Calculated lattice parameter b and Debye temperature for crystals of space group P-1 that contain fluorine

The table lists lattice parameter b and Debye temperature for 7 crystals of space group P-1 that contain fluorine, calculated with PET-MAD-S 1.6 in UPET 0.3.1.

| crystal | b (Å) | elastic Debye temperature (K) |
|---|---|---|
| KTlAs2F12 | 4.91 | 207 |
| AlAuPt2F12 | 5.27 | 212 |
| RbKAs2F12 | 4.90 | 240 |
| AlAgPt2F12 | 5.28 | 246 |
| AgGeF6 | 5.06 | 262 |
| AlCuPt2F12 | 5.34 | 292 |
| HfNF | 5.57 | 326 |

- On the whole, lattice parameter b follows Debye temperature: the higher the Debye temperature, the larger the lattice parameter b, with exceptions.
- Compare RbKAs2F12 and KTlAs2F12. RbKAs2F12 has a higher Debye temperature (240 K vs 207 K), but its lattice parameter b is smaller: 4.90 Å vs 4.91 Å.
- Lattice parameter b is largest for HfNF (5.57 Å) and smallest for RbKAs2F12 (4.90 Å).
- Lattice parameter b decreases steadily down the group (AlCuPt2F12 5.34 Å, AlAgPt2F12 5.28 Å, AlAuPt2F12 5.27 Å).

Some of these crystals exist only on paper, and calculations of this kind do not show which ones can be made.